## Hafnium vacancies in crystals that contain oxygen: defect formation energy, maximum shift of a host atom and outward shift of the neighbours

We calculate the defect formation energy, maximum shift of a host atom and outward shift of the neighbours of 13 hafnium vacancies in crystals that contain oxygen with MACE-MPA-0, using MACE 0.3.16, and collect the results in the table below.

```
crystal     crystal structure                                      defect  defect formation energy (eV)  max. shift of a host atom (Å)  mean outward shift of neighbours (Å)
Hf3GeO8                 P-4m2  Hf vacancy (site 2 of 2), cell of 23 atoms                          16.2                           1.17                                 −0.03
ZrHf2NbO8                Amm2                Hf vacancy, cell of 23 atoms                          10.6                           1.16                                  0.33
HfGeO4                 I4_1/a                Hf vacancy, cell of 23 atoms                          16.0                           0.79                                  0.32
HfO2                   Pca2_1                Hf vacancy, cell of 23 atoms                           4.8                           0.70                                  0.24
HfZn2SnO6                  R3                Hf vacancy, cell of 39 atoms                          15.3                           0.52                                  0.15
ScHfTaO6               P4_2nm                Hf vacancy, cell of 35 atoms                          16.1                           0.48                                  0.20
Hf2SiGeO8               I-4m2  Hf vacancy (site 2 of 2), cell of 47 atoms                          18.1                           0.31                                  0.15
ZrHfO4                 I4_1/a                Hf vacancy, cell of 23 atoms                          15.9                           0.29                                  0.24
HfTiO4                  I-4m2                Hf vacancy, cell of 29 atoms                          15.8                           0.29                                  0.17
Ba2SrHf3O9               Cmmm  Hf vacancy (site 1 of 2), cell of 29 atoms                          16.7                           0.26                                  0.09
HfSnO4                P-42_1m                Hf vacancy, cell of 47 atoms                          16.7                           0.23                                  0.12
Ba2ZrHfO6              P4/mmm                Hf vacancy, cell of 39 atoms                          16.2                           0.18                                  0.12
ZrHf2TiO8                Pmm2  Hf vacancy (site 1 of 2), cell of 23 atoms                          16.4                           0.18                                  0.10
```

The defect formation energy ranges from 4.8 eV for the Hf vacancy in HfO2 to 18.1 eV for the Hf vacancy in Hf2SiGeO8. A larger outward shift of the neighbours largely goes together with a lower defect formation energy, though not for every pair of crystals. Compared with the Hf vacancy in Hf3GeO8, the Hf vacancy in Hf2SiGeO8 has a larger outward shift of the neighbours (0.15 Å against −0.03 Å) but a higher defect formation energy (18.1 eV against 16.2 eV), contrary to the trend. The Hf vacancy in HfGeO4 also departs from the trend. It has the larger outward shift of the neighbours (0.32 Å against 0.15 Å for the Hf vacancy in HfZn2SnO6), yet its defect formation energy is higher (16.0 eV against 15.3 eV).

All defects are neutral, and their energies refer to atoms exchanged with the pure elements.